Density and volume per atom for a set of crystals that contain tellurium

Below are density and volume per atom of 7 crystals that contain tellurium, calculated with PBE using VASP. The mean atomic mass is not a calculated result. It follows from the formula.

```
crystal           structure  density (g/cm³)  mean atomic mass (u)  volume per atom (Å³)
ScTeI4                P-6m2              3.0                 113.4                 63.26
SrTe            zinc blende              3.4                 107.6                 52.18
In2TeBr4               P6mm              3.6                  96.7                 44.50
GeSnTe3    cubic perovskite              5.9                 114.8                 32.44
Si3Bi2Te3             P-3m1              6.3                 110.6                 29.12
Ti2PtTe3             P6/mmm              6.9                 112.3                 27.11
TeF                    Fmmm              4.8                  73.3                 25.37
```

At the top of the range in density stands Ti2PtTe3 with 6.9 g/cm³. At the bottom stands ScTeI4 with 3.0 g/cm³. As a rule, the entries with a larger volume per atom are those with a lower density. The trend does not hold for Si3Bi2Te3 and TeF. Although the volume per atom of Si3Bi2Te3 is larger (29.12 Å³ versus 25.37 Å³), its density is higher (6.3 g/cm³ versus 4.8 g/cm³). Heavier atoms account for the difference. With a mean atomic mass of 110.6 u against 73.3 u for TeF, Si3Bi2Te3 ends up denser, although each of its atoms occupies more volume.